### Density, band gap and volume per atom of crystals of three elements

For 12 crystals of three elements, the density, band gap and volume per atom were obtained from GFN1-xTB calculations carried out in tblite 0.8.0, and the results are compiled below. Unlike the other quantities, the mean atomic mass is fixed by the chemical formula and requires no calculation.

| crystal | density (g/cm³) | band gap (eV) | volume per atom (Å³) | mean atomic mass (u) |
|---|---|---|---|---|
| W3MoSe8 (Cmcm) | 9.29 | 1.284 | 19.05 | 106.60 |
| Nb5Se2S2 (C2/m) | 7.20 | 0.000 | 17.60 | 76.29 |
| Zr4Se5S3 (P1) | 5.33 | 0.578 | 22.23 | 71.33 |
| Si2Ge5Sn (P3m1) | 4.54 | 0.000 | 24.61 | 67.25 |
| MgAg6Cl8 (Fm-3m) | 4.77 | 1.983 | 22.17 | 63.67 |
| Si7Ge2Sn (Cm) | 3.29 | 0.172 | 23.25 | 46.06 |
| SiGe2C2 (Cm) | 4.45 | 0.000 | 14.73 | 39.47 |
| InB3P4 (P-43m) | 3.62 | 0.000 | 15.57 | 33.89 |
| B4SbN3 (P-43m) | 4.95 | 1.103 | 8.69 | 25.88 |
| ZrSi5N8 (F-43m) | 4.23 | 2.048 | 9.64 | 24.55 |
| ScB7P8 (P-6m2) | 2.47 | 0.292 | 15.49 | 23.03 |
| AlB3P4 (P-43m) | 2.65 | 0.508 | 14.33 | 22.91 |

The upper end of the volume per atom range is occupied by Si2Ge5Sn (24.61 Å³) and the lower end by B4SbN3 (8.69 Å³). As a general tendency, crystals whose mean atomic mass is higher also have a larger volume per atom. An exception is provided by Nb5Se2S2 and Si7Ge2Sn: Nb5Se2S2 has the higher mean atomic mass (76.29 u against 46.06 u), yet its volume per atom is smaller (17.60 Å³ against 23.25 Å³). The trend is also broken by W3MoSe8 and Si2Ge5Sn, since the mean atomic mass of W3MoSe8 (106.60 u) is higher than that of Si2Ge5Sn (67.25 u), while the volume per atom of W3MoSe8 (19.05 Å³) is smaller than that of Si2Ge5Sn (24.61 Å³). The 4 crystals that contain boron show a mean volume per atom of 13.52 Å³, compared with 19.16 Å³ for the remaining ones.